**Results for electron affinity, ionisation energy and minimum direct gap of films with (010) faces that contain phosphorus**

Calculated values of the electron affinity, ionisation energy and minimum direct gap are reported here for 11 films with (010) faces that contain phosphorus. All calculations were carried out in GPAW at the HSE06@PBE level. Before the values were calculated, the structures were relaxed with PBEsol.

\begin{tabular}{lrrrrr}
\hline
crystal & crystal structure & film & electron affinity (eV) & ionisation energy (eV) & minimum direct gap (eV) \\
\hline
Mg2Be4P3N(010) & Cm & 3.5 Å & 2.633 & 5.798 & 3.258 \\
Ga4InAs2P3(010) & Cm & 4.0 Å & 3.392 & 5.782 & 2.536 \\
AlInAsP(010) & Cc & 4.1 Å & 3.394 & 5.953 & 2.707 \\
GaInAsP(010) & Cm & 8.1 Å & 3.726 & 5.485 & 1.957 \\
GaIn2AsP2(010) & Imm2 & 18.4 Å & 3.870 & 5.342 & 1.472 \\
AlIn2P3(010) & Cc & 18.2 Å & 3.966 & 5.794 & 2.248 \\
Al5As4P(010) & Cm & 8.0 Å & 4.004 & 5.849 & 2.097 \\
Al2GaP3(010) & – & 12 Å, P at the surface & 4.058 & 6.018 & 2.519 \\
Ga2InAsP2(010) & Imm2 & 18.0 Å & 4.186 & 5.383 & 1.637 \\
Al5As2P3(010) & Imm2 & 9.8 Å & 4.434 & 6.057 & 1.913 \\
Ga4Sb2AsP(010) & Cm & 6.2 Å & 4.595 & 5.175 & 0.948 \\
\hline
\end{tabular}

The largest minimum direct gap in the table is found for Mg2Be4P3N(010) (3.258 eV), the smallest for Ga4Sb2AsP(010) (0.948 eV). A tendency is seen for the electron affinity to fall as the minimum direct gap rises: a larger minimum direct gap mostly goes with a smaller electron affinity. This tendency is not followed by Al2GaP3(010) and GaInAsP(010). Although Al2GaP3(010) has the larger minimum direct gap (2.519 eV, compared with 1.957 eV for GaInAsP(010)), its electron affinity of 4.058 eV is larger than the 3.726 eV of GaInAsP(010). Among the crystals, 8 contain arsenic. Their mean minimum direct gap is 1.908 eV, against 2.675 eV for the remainder.